## Table of density of states near the Fermi level and substitution energy for point defects in crystals that contain titanium

Using Quantum ESPRESSO 7.5 with PBEsol, the density of states near the Fermi level and substitution energy were calculated for 11 point defects in crystals that contain titanium. The table shows the results.

| crystal | crystal structure | defect | DOS within 0.4 eV of the Fermi level (states/eV per atom) | substitution energy (eV) |
|---|---|---|---|---|
| TiTaC2 | R-3m | F-doped, cell of 28 atoms | 0.3 | −1.947 |
| Ti2N | I4_1/amd | O-doped, cell of 30 atoms | 0.5 | −1.347 |
| ZrHfTi2N4 | I4/mmm | Ta-doped, cell of 32 atoms | 0.4 | 1.380 |
| Ti3Ir | Pm-3n | Pt-doped, cell of 32 atoms | 1.3 | −0.392 |
| Hf2TiC2N | I4mm | Zr-doped, cell of 30 atoms | 0.2 | 0.140 |
| LiTiO2 | R-3m | Al-doped, cell of 28 atoms | 0.3 | 0.749 |
| HfTi2N3 | P-3m1 | Cl-doped, cell of 24 atoms | 0.4 | 3.426 |
| TiMo3C2N2 | P-3m1 | Ge-doped, cell of 32 atoms | 0.4 | 3.328 |
| Ti3Au | Pm-3n | Li-doped, cell of 32 atoms | 1.1 | 3.030 |
| TiCo2Sn | Heusler | Pd-doped, cell of 32 atoms | 0.6 | −0.002 |
| ZrTiMoSi6 | P2 | Y-doped, cell of 36 atoms | 0.3 | 1.673 |

At the top of the range of density of states near the Fermi level is Pt-doped Ti3Ir with 1.3 states/eV per atom. At the bottom is Zr-doped Hf2TiC2N with 0.2 states/eV per atom. The substitution energy and the density of states near the Fermi level show no clear relation in this table. A mean density of states near the Fermi level of 0.3 states/eV per atom is found for the 3 crystals that contain carbon, and one of 0.6 states/eV per atom for the others. Defect energies in this section assume neutral defects and atoms exchanged with the pure elements.